Results of a calculation of mean nearest-neighbour distances for crystals that contain cobalt

We calculated the mean nearest-neighbour distances of 20 crystals that contain cobalt with EAM as implemented in LAMMPS, and the table that follows reports the values obtained. Unlike the other columns, the mean atomic mass was not calculated but derived from the formula of each crystal.

```json
[
  {"crystal": "Fe3Co2Ni", "structure": "P4/mmm", "mean nearest-neighbour distance (Å)": 2.4565, "mean atomic mass (u)": 57.35},
  {"crystal": "CoNi2Pd", "structure": "P2/m", "mean nearest-neighbour distance (Å)": 2.5753, "mean atomic mass (u)": 70.68},
  {"crystal": "CoPt4", "structure": "I4/m", "mean nearest-neighbour distance (Å)": 2.6843, "mean atomic mass (u)": 167.85},
  {"crystal": "Fe4Co3Ni3Pd2", "structure": "P321", "mean nearest-neighbour distance (Å)": 2.5424, "mean atomic mass (u)": 65.76},
  {"crystal": "CoPd8", "structure": "I4/mmm", "mean nearest-neighbour distance (Å)": 2.6981, "mean atomic mass (u)": 101.14},
  {"crystal": "AlCoAgPt", "structure": "F-43m", "mean nearest-neighbour distance (Å)": 2.6547, "mean atomic mass (u)": 97.22},
  {"crystal": "Co2NiPd", "structure": "Cmmm", "mean nearest-neighbour distance (Å)": 2.5824, "mean atomic mass (u)": 70.74},
  {"crystal": "FeCo5Pt6", "structure": "Cmmm", "mean nearest-neighbour distance (Å)": 2.6143, "mean atomic mass (u)": 126.75},
  {"crystal": "FeCo3Ni", "structure": "Cm", "mean nearest-neighbour distance (Å)": 2.5024, "mean atomic mass (u)": 58.27},
  {"crystal": "Al4CoNi3", "structure": "Im-3m", "mean nearest-neighbour distance (Å)": 2.4651, "mean atomic mass (u)": 42.87},
  {"crystal": "AlCo3", "structure": "P-3m1", "mean nearest-neighbour distance (Å)": 2.4893, "mean atomic mass (u)": 50.95},
  {"crystal": "Al2CoNi", "structure": "I4/mmm", "mean nearest-neighbour distance (Å)": 2.4574, "mean atomic mass (u)": 42.90},
  {"crystal": "FeCoPd", "structure": "P3m1", "mean nearest-neighbour distance (Å)": 2.5479, "mean atomic mass (u)": 73.73},
  {"crystal": "AlFe2Co3", "structure": "P4/mmm", "mean nearest-neighbour distance (Å)": 2.4619, "mean atomic mass (u)": 52.58},
  {"crystal": "Co2Pd5Pt", "structure": "Pm", "mean nearest-neighbour distance (Å)": 2.6393, "mean atomic mass (u)": 105.63},
  {"crystal": "Co6Pd", "structure": "P-3m1", "mean nearest-neighbour distance (Å)": 2.5043, "mean atomic mass (u)": 65.72},
  {"crystal": "Co3Ni4Cu", "structure": "P4mm", "mean nearest-neighbour distance (Å)": 2.4932, "mean atomic mass (u)": 59.39},
  {"crystal": "FeCo7", "structure": "P4/mmm", "mean nearest-neighbour distance (Å)": 2.5093, "mean atomic mass (u)": 58.55},
  {"crystal": "Co2NiPd2", "structure": "R3m", "mean nearest-neighbour distance (Å)": 2.5506, "mean atomic mass (u)": 77.88},
  {"crystal": "CoNi2Cu3", "structure": "Pmmm", "mean nearest-neighbour distance (Å)": 2.4949, "mean atomic mass (u)": 61.16}
]
```

A general tendency emerges from the data, in that a higher mean atomic mass is usually found in crystals with a larger mean nearest-neighbour distance. An exception to the trend appears when Al4CoNi3 is compared with Fe3Co2Ni. The mean nearest-neighbour distance of Al4CoNi3, 2.4651 Å, is larger than that of Fe3Co2Ni, 2.4565 Å, and still its mean atomic mass is lower, 42.87 u against 57.35 u. The mean nearest-neighbour distance spans a range from 2.4565 Å for Fe3Co2Ni up to 2.6981 Å for CoPd8.